Crystals that contain indium and their calculated elastic constant C44, minimum optical phonon frequency and density

The table below lists the elastic constant C44, minimum optical phonon frequency and density of 9 crystals that contain indium, which we calculate with MACE-MPA-0 in MACE.

```
crystal     structure  C44 (GPa)  min. optical phonon at Γ (cm⁻¹)  density (g/cm³)
InCd2AsO2      I4/mmm       2.79                            -71.5            6.805
Ba2NdIn       Heusler      18.58                             32.1            5.551
InTlBi2        P4/mmm       4.79                             34.5            9.845
GaInBi2O6       P-6m2      69.72                             47.6            7.875
InCd2Pd         F-43m      22.23                             53.9            9.314
InCo3CuAg        P3m1      20.53                             68.1            9.217
ScIn3Cd2O8       R-3m      39.45                             84.5            6.193
InCuAgPd        F-43m      54.42                            105.1            9.811
Sc3InO6           R-3      77.30                            117.3            4.661
```

Where the minimum optical phonon frequency is higher, the elastic constant C44 is mostly higher too. Compared with GaInBi2O6, InCo3CuAg has a higher minimum optical phonon frequency, 68.1 cm⁻¹ against 47.6 cm⁻¹, but an elastic constant C44 that is lower, 20.53 GPa against 69.72 GPa. Sc3InO6 has the highest elastic constant C44 in the table, 77.30 GPa, and InCd2AsO2 has the lowest, 2.79 GPa.

In the table, a negative frequency denotes an imaginary frequency, and an imaginary frequency shows that the structure is not stable in this form.